### Results for films with (11-20) faces that contain copper: work function and mean nearest-neighbour distance

Each row of the table is one of 9 films with (11-20) faces that contain copper, with its work function and mean nearest-neighbour distance as obtained from PBEsol calculations in Quantum ESPRESSO.

```
crystal	crystal structure	film	work function (eV)	mean nearest-neighbour distance (Å)
CuPtSn2(11-20)	P-3m1	4.1 Å	4.286	2.628
NiCu(11-20)	WC type	6.2 Å	4.656	2.384
Al5NiCuPt2(11-20)	P3m1	4.0 Å	4.527	2.445
TaCu(11-20)	R-3m	8.3 Å	3.813	2.586
AlCo2Cu3(11-20)	–	7 Å, Al at the surface	4.359	2.412
LaCuO3(11-20)	R-3c	8.2 Å	6.087	1.972
Nb2CoCuSn2(11-20)	P3m1	8.7 Å	4.499	2.524
NbCu(11-20)	NiAs type	8.0 Å	4.742	2.391
CoCu(11-20)	WC type	4.9 Å	4.577	2.349
```

As a general tendency, the mean nearest-neighbour distance and the work function move in opposite directions: crystals whose mean nearest-neighbour distance is larger usually have a smaller work function. CoCu(11-20) and NbCu(11-20) are one counterexample. The mean nearest-neighbour distance of NbCu(11-20) (2.391 Å) is larger than that of CoCu(11-20) (2.349 Å), but the work function of NbCu(11-20) (4.742 eV) is larger than that of CoCu(11-20) (4.577 eV). The largest mean nearest-neighbour distance in the table belongs to CuPtSn2(11-20) (2.628 Å), and the smallest to LaCuO3(11-20) (1.972 Å).